**Crystals that contain niobium compared by maximum lasting d-shell moment, quasiparticle mass enhancement and maximum instantaneous d-shell moment**

For 14 crystals that contain niobium, the maximum lasting d-shell moment, quasiparticle mass enhancement and maximum instantaneous d-shell moment were calculated with PBEsol+DMFT, using w2dynamics. The results are collected in the table that follows. The geometries were not optimised in these calculations but taken from an earlier relaxation with r2SCAN. The calculations assume a paramagnet at 600 K.

| crystal | max. lasting moment of a d shell (μB) | mass enhancement | max. instantaneous moment of a d shell (μB) |
|---|---|---|---|
| Nb3VN5 (Cm) | 0.59 | 1.55 | 1.797 |
| HfNbMo2N4 (P4/mmm) | 0.28 | 1.24 | 1.688 |
| NbVC2 (R-3m) | 0.16 | 1.17 | 1.752 |
| Nb2CrMoN2 (P4mm) | 0.12 | 1.15 | 1.866 |
| NbSi (Cmcm) | 0.09 | 1.09 | 1.723 |
| Nb2Al3Ni (P6_3/mmc) | 0.08 | 1.14 | 1.740 |
| Ta2NbVN4 (Pmm2) | 0.08 | 1.12 | 1.681 |
| NbGe2 (I4/mmm) | 0.08 | 1.07 | 1.733 |
| NbMoN (P4/nmm) | 0.07 | 1.10 | 1.725 |
| NbB2 (P6/mmm) | 0.07 | 1.06 | 1.678 |
| TaNbN2 (P-3m1) | 0.06 | 1.06 | 1.600 |
| TiNbWC3 (P3m1) | 0.06 | 1.04 | 1.649 |
| TaNbN2 (Pbcm) | 0.05 | 1.04 | 1.567 |
| TiNbSi3Ge (C2) | 0.04 | 1.08 | 1.715 |

Crystals with a larger quasiparticle mass enhancement tend, on the whole, to have a larger maximum instantaneous d-shell moment as well. The tendency does not hold everywhere. For HfNbMo2N4, the quasiparticle mass enhancement is 1.24, above the 1.07 of NbGe2, but the maximum instantaneous d-shell moment of HfNbMo2N4, 1.688 μB, is smaller than that of NbGe2, 1.733 μB. The comparison of Ta2NbVN4 with NbSi yields a further exception. Here Ta2NbVN4 shows the larger quasiparticle mass enhancement, 1.12 against 1.09 for NbSi, and still its maximum instantaneous d-shell moment is smaller, namely 1.681 μB rather than 1.723 μB. Averaged over the 3 crystals that contain tantalum, the maximum instantaneous d-shell moment is 1.616 μB. For the remainder, the average is 1.733 μB.